# The electron affinity, ionisation energy and band gap of films with (010) faces from calculation

Each row of the table is one of 16 films with (010) faces. The columns give the electron affinity, ionisation energy and band gap. All entries were obtained with HSE06 in the unnamed plane-wave code. The calculations used structures relaxed earlier with PBE.

```
crystal,crystal structure,film,electron affinity (eV),ionisation energy (eV),band gap (eV)
Lu2YN3(010),Immm,9.6 Å,2.5,3.654,1.13
YScInN3(010),Imm2,4.7 Å,2.0,4.261,2.24
SiGe(010),Amm2,"13.9 Å, H-capped",3.3,4.781,1.48
CoAuSe2C2(010),Pc,5.6 Å,4.1,5.000,0.95
GaIn4As5(010),Imm2,10.8 Å,4.1,5.244,1.18
GaIn3N4(010),Cm,8.7 Å,4.5,5.930,1.39
Mg2ZnO3(010),Immm,8.6 Å,2.0,5.945,3.94
Mg3Zn2O5(010),Immm,8.6 Å,2.2,6.085,3.92
Ag4GeCS6(010),Cm,17.7 Å,4.5,6.139,1.62
Li2TiCoO4(010),C2/m,5.9 Å,2.6,6.347,3.74
MgZn2O3(010),Imm2,4.9 Å,3.4,6.811,3.42
TiZnO3(010),Pna2_1,10.2 Å,3.5,7.734,4.24
MgWO4(010),P2/c,17.3 Å,3.2,8.096,4.87
Sc2TaNbO8(010),Cmmm,10.4 Å,4.7,8.109,3.44
HfSnO4(010),Cmmm,13.8 Å,5.2,8.548,3.35
TiO2(010),Pbca,4.6 Å,4.3,9.265,5.01
```

The table shows a tendency. A higher ionisation energy usually comes with a larger band gap. HfSnO4(010) does not fit this pattern when set beside Mg2ZnO3(010). Its ionisation energy is higher, 8.548 eV against 5.945 eV. Its band gap is smaller, 3.35 eV against 3.94 eV. The ionisation energy is almost equal for GaIn3N4(010) and Mg2ZnO3(010), at 5.930 eV and 5.945 eV. The band gap is not. It is 1.39 eV for GaIn3N4(010) and 3.94 eV for Mg2ZnO3(010).